Calculated change in volume per atom and density of states near the Fermi level of point defects in crystals that contain germanium

For 17 point defects in crystals that contain germanium, the change in volume per atom and density of states near the Fermi level were calculated with LDA using CP2K 2026.2, and the results are collected below.

```
crystal     crystal structure                                              defect  change in volume (%)  DOS within 0.4 eV of the Fermi level (states/eV per atom)
Si2GeC                 Pmn2_1                                               25% B                  2.68                                                      0.084
Si4GeSn3                  R3m                                            6.25% Al                  0.54                                                      0.107
Si4Ge3C                   R3m                                            6.25% In                  1.86                                                      0.115
Ge2Sn                    P3m1                           B-doped, cell of 24 atoms                 −3.87                                                      0.121
Ge                    diamond                          Ga-doped, cell of 32 atoms                  0.14                                                      0.138
SiGe3Sn2                 P3m1                          Sb-doped, cell of 24 atoms                  2.42                                                      0.146
Si4GeC3                  Pmm2                                             16.7% N                  0.20                                                      0.148
Si3GeSnC3                P3m1                          In-doped, cell of 32 atoms                  0.20                                                      0.155
Ge3Sn                  Pmn2_1                                             8.33% B                 −6.19                                                      0.161
Si2GeSn                  P3m1                                              25% In                  5.19                                                      0.166
Ge2Sn3                   R-3m                          As-doped, cell of 30 atoms                  0.64                                                      0.178
GeSn                     Imm2                                              10% As                  1.22                                                      0.198
GeSeS                   P-3m1                                            12.5% In                  1.62                                                      0.238
GeSb2Te4                 R-3m   6.25% I, +1.5% biaxial strain in the (0001) plane                  1.09                                                      0.429
ZrTi3Si3Ge                 Pm   16.7% Sb, +2.4% biaxial strain in the (001) plane                  2.20                                                      0.512
Ti2SiGe                  C2/m                                            14.3% As                  1.35                                                      0.622
Zr4Ge3Sn                 P3m1  8.33% Sb, +2.4% biaxial strain in the (0001) plane                  0.73                                                      0.760
```

Values of density of states near the Fermi level range from 0.084 states/eV per atom for Si2GeC with 25% B to 0.760 states/eV per atom for Zr4Ge3Sn with 8.33% Sb. Compared across the table, density of states near the Fermi level and change in volume per atom follow no evident pattern.